## Table of band gaps for crystals of space group P2_1/c

Using Quantum ESPRESSO 7.5 and rev-vdW-DF2, we calculated the band gaps for 6 crystals of space group P2_1/c, and the table shows the results. Mean atomic masses need no calculations of this kind, since the formula fixes them.

```
crystal,mean atomic mass (u),band gap (eV)
InCl3,55,2.803
Ge5O6,42,2.138
SiSn2S4,56,1.822
Sn5O6,63,1.764
Si5O6,21,0.000
PdSeS,72,0.000
```

Whatever the band gap, the mean atomic mass seems to go its own way in this table. Swap one element for the next one down its group and the band gap changes, but not always in the same direction: Si5O6 0.000 eV, Ge5O6 2.138 eV, Sn5O6 1.764 eV.